I calculated the band gaps of 18 crystals that contain oxygen with PBE0, using VASP, and put the results in the table below. Before these calculations, the geometries had already been relaxed with LDA. The mean atomic mass isn't a calculated result. It follows directly from the formula.

| crystal | structure | band gap (eV) | mean atomic mass (u) |
|---|---|---|---|
| VSbO5 | Amm2 | 2.3 | 36 |
| TiMn2SnO6 | R3 | 3.0 | 37 |
| BaSnO3 | cubic perovskite | 3.5 | 61 |
| PbTiO3 | P4mm | 3.5 | 61 |
| SnPbO3 | P4mm | 3.6 | 75 |
| TaSbO5 | Pm | 3.9 | 55 |
| SnO2 | I4_1/amd | 4.2 | 50 |
| NaLiTaVO6 | R3 | 4.3 | 36 |
| ZrTi3O8 | Cmmm | 4.3 | 30 |
| Li2TaVO6 | R3 | 4.5 | 34 |
| HfTiO4 | I-4m2 | 4.6 | 48 |
| Ba2ZrTiO6 | Fm-3m | 4.6 | 51 |
| Ba2HfTiO6 | P4mm | 4.9 | 60 |
| BaZrO3 | cubic perovskite | 5.5 | 55 |
| Hf2SiSnO8 | I-4m2 | 6.2 | 53 |
| TiSi2O6 | C222 | 6.9 | 22 |
| HfO2 | I4_1/amd | 6.9 | 70 |
| LaY2ScSi4O14 | C2 | 7.4 | 32 |

The mean atomic mass tells you little about the band gap in this table. I don't see a consistent pattern. Taking only the 3 crystals that contain silicon, the average band gap is 6.8 eV. The remaining crystals average 4.2 eV.

Calculations of this kind don't tell you whether all of these crystals can actually be made, and some of them exist only on paper.